Each row of the table is one of 9 crystals that contain zirconium. The columns hold electron–phonon coupling constant, c-axis Drude plasma energy and product of resistivity and mean free path. These were obtained from calculations with PBEsol in the unnamed code.

| crystal | electron–phonon coupling λ | c-axis Drude plasma energy (eV) | resistivity × mean free path (×10⁻¹⁶ Ω m²) |
|---|---|---|---|
| ZrH (P4_2/mmc) | 0.4 | 5.21 | 12.260 |
| LaZrN2 (R-3m) | 0.5 | 5.48 | 13.023 |
| Zr2Nb2CN (P4mm) | 0.8 | 2.42 | 11.626 |
| Zr2TiN3 (I4/mmm) | 1.0 | 5.79 | 7.451 |
| ZrHf2C2N (P3m1) | 0.3 | 4.47 | 15.309 |
| ZrAlC2 (R-3m) | 0.6 | 5.17 | 7.805 |
| Zr2PdSb3 (P-4m2) | 0.5 | 1.60 | 19.822 |
| Zr2Si (I4/mcm) | 0.2 | 4.58 | 19.061 |
| ZrTaN (P4/nmm) | 0.5 | 4.26 | 11.052 |

The electron–phonon coupling constant ranges from 0.2 for Zr2Si to 1.0 for Zr2TiN3. Sorting by electron–phonon coupling constant gives a rough picture of the product of resistivity and mean free path. Crystals with a larger electron–phonon coupling constant mostly have a smaller product of resistivity and mean free path. Zr2PdSb3 and ZrH are an example of an exception. Although the electron–phonon coupling constant of Zr2PdSb3 is larger, at 0.5 against 0.4, its product of resistivity and mean free path is larger, at 19.822 ×10⁻¹⁶ Ω m² against 12.260 ×10⁻¹⁶ Ω m².